On the band gap and formation energy of crystals that contain oxygen

Calculations with vdW-DF-cx in SIESTA yield the band gap and formation energy of 13 crystals that contain oxygen, which the table collects.

```
crystal            band gap (eV)  formation energy (eV/atom)
Na2NiO2 (P-3m1)             0.00                     -0.9994
NbAuSe2O7 (Cmcm)            0.55                     -1.1104
GaAgO2 (Cmmm)               0.00                     -1.1397
GeO2 (P6_422)               2.86                     -1.5029
Zn4SiSnO8 (F-43m)           1.32                     -1.8069
Mg2Cd3O5 (I-4m2)            0.47                     -1.8486
WSiO5 (I4mm)                1.55                     -2.2542
ZnAlGaO4 (Imma)             3.10                     -2.3521
Mg4SiSnO8 (F-43m)           2.88                     -2.6180
MgAlGaO4 (Imma)             3.72                     -2.7001
NbAlO4 (P2_12_12)           2.13                     -2.9493
SrZrO3 (Imma)               3.50                     -3.5889
BaSrHf2O6 (Amm2)            3.59                     -3.7462
```

On the whole, a larger band gap goes with a lower formation energy. ZnAlGaO4 and NbAlO4 go against this tendency: ZnAlGaO4 has the larger band gap of the two (3.10 eV against 2.13 eV), yet its formation energy, -2.3521 eV/atom, is higher than that of NbAlO4, -2.9493 eV/atom. Similar band gaps, 2.86 eV and 2.88 eV, go with clearly different formation energies in GeO2 and Mg4SiSnO8: -1.5029 eV/atom and -2.6180 eV/atom. The highest formation energy in the table belongs to Na2NiO2, the lowest formation energy to BaSrHf2O6.